### Table of mean nearest-neighbour distance and density for crystals that contain selenium

The table lists the mean nearest-neighbour distance and density of 7 crystals that contain selenium, calculated with CHGNet 0.3.0+D3(BJ) in the chgnet package. Only the mean atomic mass is taken directly from the formula.

| crystal | structure | mean nearest-neighbour distance (Å) | density (g/cm³) | mean atomic mass (u) |
|---|---|---|---|---|
| Al2SeS | R3m | 2.376 | 3.156 | 41.2 |
| SiSeS | P3m1 | 2.353 | 4.003 | 46.4 |
| GeSeS | P3m1 | 2.466 | 4.962 | 61.2 |
| SnSeS | P3m1 | 2.644 | 5.432 | 76.6 |
| Mo2Se3S | P3m1 | 2.492 | 6.681 | 76.8 |
| GaInSe2 | Pm | 2.477 | 5.474 | 85.6 |
| Hg2GeSe4 | I-4 | 2.481 | 7.090 | 112.8 |

On the whole, the mean nearest-neighbour distance rises with the density, though not in every case. A counterexample is Hg2GeSe4, whose density of 7.090 g/cm³ is higher than the 5.432 g/cm³ of SnSeS, while its mean nearest-neighbour distance, 2.481 Å, is smaller than the 2.644 Å found for SnSeS.